We calculated the band gaps of 7 crystals that contain antimony with PBE0 as implemented in VASP, and the values are collected in the table. All crystal structures had been relaxed with PBE before these calculations. The mean atomic mass column was determined from the composition alone and did not depend on the calculations.

| crystal | structure | mean atomic mass (u) | band gap (eV) |
|---|---|---|---|
| Ba3SbN | Pm-3m | 109.6 | 1.3 |
| AlGa2Sb3 | Imm2 | 88.6 | 1.6 |
| AlSb | wurtzite | 74.4 | 2.3 |
| Al2SbAs | P3m1 | 62.7 | 1.6 |
| B2SbAs | P3m1 | 54.6 | 1.9 |
| Ca3SbN | Pm-3m | 51.2 | 1.9 |
| NaLiNbSbO6 | R3 | 34.1 | 4.8 |

- The band gap was largest for NaLiNbSbO6 (4.8 eV) and smallest for Ba3SbN (1.3 eV).
- Crystals with a higher mean atomic mass generally had a smaller band gap, although the trend was not strict.
- The trend was broken by AlSb and B2SbAs: although the mean atomic mass was higher for AlSb (74.4 u) than for B2SbAs (54.6 u), the band gap of AlSb was larger, at 2.3 eV against 1.9 eV.